# Crystals with the fluorite structure: maximum zone-centre phonon frequency without LO shift, volume per atom and density

The data set covers 12 crystals with the fluorite structure. For each of them the table gives the maximum zone-centre phonon frequency without LO shift, volume per atom and density, calculated with PBE in CP2K.

| crystal | max. phonon at Γ, no LO shift (cm⁻¹) | volume per atom (Å³) | density (g/cm³) |
|---|---|---|---|
| LuH2 | 1178.2 | 10.496 | 9.33 |
| CoSi2 | 330.6 | 12.822 | 4.97 |
| NiSi2 | 316.2 | 13.499 | 4.71 |
| CeO2 | 396.6 | 13.695 | 6.96 |
| NiCu2 | 253.1 | 13.878 | 7.41 |
| CaF2 | 307.4 | 14.210 | 3.04 |
| SrH2 | 844.0 | 16.935 | 2.93 |
| TiSi2 | 291.6 | 17.640 | 3.26 |
| TiAl2 | 316.3 | 19.958 | 2.82 |
| ZrS2 | 261.3 | 20.589 | 4.18 |
| PtSn2 | 135.6 | 23.852 | 10.04 |
| ZrSe2 | 150.3 | 24.113 | 5.72 |

In this table ZrSe2 reaches the largest volume per atom, 24.113 Å³, while LuH2 has the smallest volume per atom, 10.496 Å³. I see a tendency for crystals with a higher maximum zone-centre phonon frequency without LO shift to have a smaller volume per atom, with some exceptions. Against this tendency, the volume per atom of SrH2 (16.935 Å³) is larger than that of NiSi2 (13.499 Å³), although SrH2 has a higher maximum zone-centre phonon frequency without LO shift (844.0 cm⁻¹ against 316.2 cm⁻¹). The maximum zone-centre phonon frequency without LO shift hardly differs between NiSi2 and TiAl2, at 316.2 cm⁻¹ and 316.3 cm⁻¹, yet the volume per atom is 13.499 Å³ for NiSi2 and 19.958 Å³ for TiAl2.